# Minimum direct gaps calculated for crystals of space group Pnma

For 11 crystals of space group Pnma, the minimum direct gaps were obtained from LDA calculations carried out in CP2K, and the results are compiled below. Prior to these calculations, all structures were relaxed with PBEsol. Unlike the other quantities, the mean atomic mass is fixed by the chemical formula and requires no calculation.

| crystal | mean atomic mass (u) | minimum direct gap (eV) |
|---|---|---|
| CsI3 | 128.4 | 1.8 |
| PbSO3 | 57.5 | 3.6 |
| In2O3 | 55.5 | 0.3 |
| ZnIn2O4 | 51.3 | 0.7 |
| CaZrS3 | 45.5 | 0.4 |
| CdTiO3 | 41.7 | 2.1 |
| GaHO2 | 25.7 | 3.6 |
| Ca2SiO4 | 24.6 | 4.2 |
| ScAlO3 | 24.0 | 4.8 |
| Mg2SiO4 | 20.1 | 4.6 |
| AlHO2 | 15.0 | 6.0 |

- Crystals with a larger minimum direct gap tend to show a lower mean atomic mass.
- An exception is provided by PbSO3 and CaZrS3: PbSO3 has the larger minimum direct gap (3.6 eV against 0.4 eV), yet its mean atomic mass is higher (57.5 u against 45.5 u).
- The upper end of the minimum direct gap range is occupied by AlHO2 (6.0 eV) and the lower end by In2O3 (0.3 eV).